Calculated volume per atom, elastic constant C11 and bulk modulus of crystals of space group I4mm

I calculated the volume per atom, elastic constant C11 and bulk modulus for 15 crystals of space group I4mm with MACE-MPA-0, using MACE, and list the results below.

```
crystal    volume per atom (Å³)  C11 (GPa)  bulk modulus (GPa)
Li2TlCuO2                 12.81       86.3               53.61
LaBiTeO2                  21.60      143.3               75.05
MnFeCo                    11.19      213.2               93.80
Sr3NbAlO7                 13.78      248.9              107.84
Ba3TaRhO7                 15.58      203.0              108.59
SmNiPtSi2                 16.74      184.3              115.85
HfGaNi2As                 14.71      173.3              151.46
CaLaAlO4                  12.29      260.1              158.91
CoNiPtSi6                 14.21      216.0              159.95
CoNiMoSi6                 13.84      189.5              161.90
FeCoPt                    13.13      346.2              196.56
ZrTiMoN3                  10.91      443.0              249.75
ZrHfTiN3                  11.31      443.2              268.72
Hf2NbCN2                  11.67      490.4              283.53
TiTaNbC3                  10.93      591.6              323.04
```

Where the elastic constant C11 is higher, the volume per atom tends to be smaller. Ba3TaRhO7 goes against this. Its elastic constant C11 is higher than that of Li2TlCuO2 (203.0 GPa against 86.3 GPa), yet its volume per atom is larger (15.58 Å³ against 12.81 Å³).

I see the same kind of exception when comparing FeCoPt with MnFeCo. The elastic constant C11 of FeCoPt is higher, 346.2 GPa against 213.2 GPa, yet the volume per atom of FeCoPt is larger, 13.13 Å³ against 11.19 Å³ for MnFeCo. The volume per atom ranges from 10.91 Å³ for ZrTiMoN3 to 21.60 Å³ for LaBiTeO2.